Computed values of minimum direct gaps for crystals of three elements

We start with 10 crystals of three elements. Their minimum direct gaps were calculated with r2SCAN in VASP, and the table shows the results. Before these calculations, the structures had been relaxed with another method, PBE. The mean atomic mass in the table is not a calculated result. It follows directly from the chemical formula.

| crystal | minimum direct gap (eV) | mean atomic mass (u) |
|---|---|---|
| La3LuO6 (Pm) | 4.5 | 69 |
| Na3Ag2Cl5 (C2/m) | 3.2 | 46 |
| TiWO5 (Pmc2_1) | 2.6 | 45 |
| Na3CuI4 (R-3m) | 2.3 | 80 |
| Mg3CdTe4 (P-43m) | 2.3 | 87 |
| YSc6N7 (R-3m) | 1.2 | 33 |
| Al2AsP (P2_13) | 1.1 | 40 |
| Cu3BiS3 (P2_12_12_1) | 0.8 | 71 |
| Zr4SeS7 (R3m) | 0.7 | 56 |
| V2Pb2O7 (Fd-3m) | 0.3 | 57 |

Of all the crystals in the table, La3LuO6 has the largest minimum direct gap, at 4.5 eV, and V2Pb2O7 the smallest minimum direct gap, at 0.3 eV. In this table the mean atomic mass and the minimum direct gap show no clear relation to each other.